For 12 crystals that contain silicon, the table reports the formation energy and bulk modulus. These are calculated values: SevenNet 0.13.0 was used with SevenNet-l3i5 throughout. Whether each of these crystals can be made is not something these calculations can show. Some exist only on paper.

```
crystal          structure  formation energy (eV/atom)  bulk modulus (GPa)
Si2Ge3Sn3               Cm                      0.0716               58.59
HfSiGeSnO8            Pmmm                     −2.1671              212.57
RuMoSi        half-Heusler                     −0.2928              205.41
CdSiSb2              I-42d                      0.0641               41.45
NbSi5SnC5               Pm                      0.1158              112.05
BaMg4Si3            P4/mmm                     −0.2598               51.40
TaWSi3Ge              P4mm                     −0.2839              199.63
SiTeO4                Cmmm                     −1.5350              234.45
Pt4Si5Ge3            P-43m                     −0.4072              144.70
PtIr2RuSi4              Pm                     −0.6742              196.72
TiV3Co3PdSi4            Pm                     −0.6441              186.81
W3SiGe5               Fmm2                     −0.0222              175.52
```

The highest bulk modulus in the table belongs to SiTeO4, at 234.45 GPa. The lowest belongs to CdSiSb2, at 41.45 GPa. There is a tendency, with some exceptions, for the formation energy to be lower in crystals where the bulk modulus is higher. Not every pair follows the trend. RuMoSi, whose bulk modulus is higher than that of PtIr2RuSi4 (205.41 GPa versus 196.72 GPa), has a formation energy of −0.2928 eV/atom, which is higher than the −0.6742 eV/atom found for PtIr2RuSi4. A further exception is NbSi5SnC5 compared with CdSiSb2: NbSi5SnC5 has the higher bulk modulus (112.05 GPa against 41.45 GPa), yet its formation energy of 0.1158 eV/atom is higher than the 0.0641 eV/atom found for CdSiSb2.